## Calculated volume per atom and density of crystals of two elements

The following table holds calculated values of the volume per atom and density for 18 crystals of two elements. The calculations were done with PBE in VASP. The mean atomic mass in the table was not calculated but follows from the formula of each crystal.

```
crystal,structure,mean atomic mass (u),volume per atom (Å³),density (g/cm³)
AlAs5,P-6m2,67,23.54,4.72
Cd7S,I-43m,102,23.51,7.23
Ir2Ru,CdI2 type,162,14.27,18.83
Si3O,P6_3/mmc,25,13.13,3.17
ZrTa,P4/mmm,136,20.44,11.06
Li2Ru,CdI2 type,38,14.47,4.40
MoTe5,P4/mmm,122,32.81,6.19
SiO,Imma,22,17.34,2.11
SnSe,I4/mmm,99,27.62,5.94
Si7N,R-3m,26,18.16,2.41
TeI6,Pm-3m,127,42.34,4.98
Ta4Ga,P6/mmm,159,29.95,8.80
Be2H3,Fd-3m,4,5.63,1.24
Fe2C3,P-3m1,30,7.91,6.20
B7Se,P-43m,19,9.28,3.46
AgAu,Fd-3m,152,17.96,14.09
Ti2Os,antifluorite,95,18.41,8.60
Be3B,P-6m2,9,7.57,2.08
```

The volume per atom ranges from 5.63 Å³ for Be2H3 to 42.34 Å³ for TeI6. The mean atomic mass and the volume per atom broadly rise together: the crystals with a higher mean atomic mass mostly have a larger volume per atom. An exception is seen with Ir2Ru and AlAs5: Ir2Ru has the higher mean atomic mass (162 u against 67 u), yet its volume per atom (14.27 Å³) is smaller than that of AlAs5 (23.54 Å³). A clear difference in volume per atom (14.27 Å³ against 29.95 Å³) is found between Ir2Ru and Ta4Ga, even though their mean atomic masses (162 u and 159 u) are close.